Data set: crystals that contain germanium and their effective electron masses

The effective electron masses of 17 crystals that contain germanium are given below. These values come from calculations with MS2 in VASP. The geometries used here come from an earlier relaxation with PBEsol. The mean atomic mass is not a calculated result. It follows directly from the chemical formula.

```
crystal    structure  electron mass (mₑ)  mean atomic mass (u)
Zr3GeO8         C2/m               0.621                    40
Hf3GeO8         C2/m               0.526                    61
MgGeN2        Pna2_1               0.240                    31
HfSi4GeN8         Pm               0.524                    34
Si3GeO8         C2/m               0.434                    24
MgGeN2          P3m1               0.117                    31
GeO2          P3_121               0.400                    35
Ge5SnN8           Pm               0.206                    42
GeSn5N8           Pm               0.117                    56
TiGe2O6           C2               1.226                    32
HfSi2GeO8      I-4m2               0.372                    36
Ge2SnN4       P2_1/m               0.177                    46
SiGe2SnO8       Immm               0.252                    35
Ge3N4         P6_3/m               0.226                    39
SiGe2SnO8         P1               0.496                    35
GeSn3O8         C2/m               0.188                    46
Ge2SiN4       P2_1/m               0.309                    33
```

We look for a trend between the mean atomic mass and the effective electron mass. This table shows none. The mean effective electron mass depends on the group. It is 0.502 mₑ for the 9 crystals that contain oxygen. It is 0.239 mₑ for those that do not.